# Crystals of two elements: density of states near the Fermi level and Fermi velocity

Calculated values of density of states near the Fermi level and Fermi velocity for 15 crystals of two elements follow. Method: LDA. Program: GPAW 26.7.0. Structures had been relaxed with PBE before these calculations. The mean atomic mass is taken from the formula, not from any calculation.

```
crystal    structure  DOS within 0.2 eV of the Fermi level (states/eV per atom)  mean Fermi velocity (×10⁵ m/s)  mean atomic mass (u)
Al2Cu      CdI2 type                                                       0.23                           10.67                  39.2
SiSn       NiAs type                                                       0.52                            9.48                  73.4
GePb     zinc blende                                                       0.20                            8.06                 139.9
NbC        rock salt                                                       0.37                            7.99                  52.5
CoSi2       fluorite                                                       0.35                            7.40                  38.4
TaW             Cmmm                                                       0.74                            6.42                 182.4
TiC        rock salt                                                       0.15                            5.53                  29.9
TaNb3          Fm-3m                                                       1.52                            5.21                 114.9
BaSb2         P6/mmm                                                       0.62                            4.98                 127.0
CoPd           P-3m1                                                       0.89                            3.67                  82.7
AlMo3           Immm                                                       0.78                            3.66                  78.7
VS         NiAs type                                                       0.78                            3.45                  41.5
CoRu            Cmmm                                                       1.80                            3.00                  80.0
FeSe       NiAs type                                                       1.20                            2.77                  67.4
CoRh            C2/m                                                       1.76                            2.57                  80.9
```

A higher Fermi velocity tends to go with a lower density of states near the Fermi level. SiSn and TiC run against the tendency. SiSn has the higher Fermi velocity, 9.48 ×10⁵ m/s against 5.53 ×10⁵ m/s, yet the higher density of states near the Fermi level, 0.52 states/eV per atom against 0.15 states/eV per atom. Of these crystals, CoRu has the highest density of states near the Fermi level, at 1.80 states/eV per atom, and TiC the lowest density of states near the Fermi level, at 0.15 states/eV per atom. The density of states near the Fermi level averages 1.20 states/eV per atom among the 4 crystals that contain cobalt and 0.65 states/eV per atom among the others.